**Worked example: the formation energy and effective hole mass of crystals that contain oxygen**

We begin with a table of 8 crystals that contain oxygen. It shows the formation energy and effective hole mass of each crystal, calculated in SIESTA 5.4.2 with revPBE.

```
crystal    structure  formation energy (eV/atom)  hole mass (mₑ)
CaTi2PbO6       Cmcm                       −2.73            0.56
SrTi2SnO6       Amm2                       −2.70            1.70
TiSiO4          Cmmm                       −2.61            1.91
LuTa2AlO8         P2                       −2.91            1.92
ZrMoO5            Pm                       −2.45            1.95
Zr2GeSnO8      I-42m                       −2.39            2.19
Ti2GeO6         C222                       −2.46            2.34
LuGa3O6           R3                       −2.04            2.51
```

The formation energy ranges from −2.91 eV/atom for LuTa2AlO8 to −2.04 eV/atom for LuGa3O6. There is a general tendency for the formation energy to be higher where the effective hole mass is larger. The trend does not hold for LuTa2AlO8 and SrTi2SnO6. Although the effective hole mass of LuTa2AlO8 is larger (1.92 mₑ compared with 1.70 mₑ), its formation energy of −2.91 eV/atom is lower than the −2.70 eV/atom of SrTi2SnO6.